Below are 17 crystals that contain indium with their transverse speed of sound, elastic constant C13 and elastic constant C44. Every value comes from a PBEsol calculation in VASP.

| crystal | transverse speed of sound (km/s) | C13 (GPa) | C44 (GPa) |
|---|---|---|---|
| Al2InAs3 (P3m1) | 2.785 | 36 | 30 |
| InCd2AgSe4 (I-42m) | 1.612 | 47 | 21 |
| Sc2GaInO6 (R3) | 3.761 | 121 | 74 |
| AlGa3InP5 (R3m) | 3.387 | 41 | 40 |
| In2SbAs (P3m1) | 1.958 | 26 | 18 |
| InBAs2 (R3m) | 2.439 | 51 | 34 |
| GaIn2As3 (I-4m2) | 2.336 | 46 | 39 |
| Al2GaIn2As5 (R3m) | 2.628 | 35 | 29 |
| Ga3InCd2O8 (R-3m) | 2.848 | 113 | 47 |
| In3Ir2 (P-3m1) | 2.081 | 101 | 49 |
| Al2GaInSb4 (P3m1) | 2.266 | 26 | 21 |
| AlInP2 (P-4m2) | 3.201 | 59 | 50 |
| AlGa4InP6 (R3) | 3.402 | 38 | 38 |
| YAlGaInO6 (R3) | 3.668 | 88 | 78 |
| LuGaIn2O6 (P-6m2) | 2.735 | 105 | 64 |
| In2O3 (R-3) | 2.965 | 74 | 47 |
| Mg2GaIn3O8 (R-3m) | 3.314 | 94 | 58 |

In general, the elastic constant C13 is higher where the elastic constant C44 is higher, though not in every case. The tendency does not hold for YAlGaInO6 and Ga3InCd2O8. The elastic constant C44 of YAlGaInO6 is higher (78 GPa against 47 GPa), but its elastic constant C13 is lower (88 GPa against 113 GPa).

AlGa3InP5 and InBAs2 also break the trend. The elastic constant C44 of AlGa3InP5 is higher (40 GPa vs. 34 GPa), but its elastic constant C13 is lower (41 GPa vs. 51 GPa). Among the 6 crystals that contain oxygen, the mean elastic constant C44 is 61 GPa. The other crystals give a mean of 34 GPa. Of all entries, YAlGaInO6 shows the highest elastic constant C44 and In2SbAs the lowest elastic constant C44. Calculations of this kind do not show whether all of these crystals can be made. Some of them exist only on paper.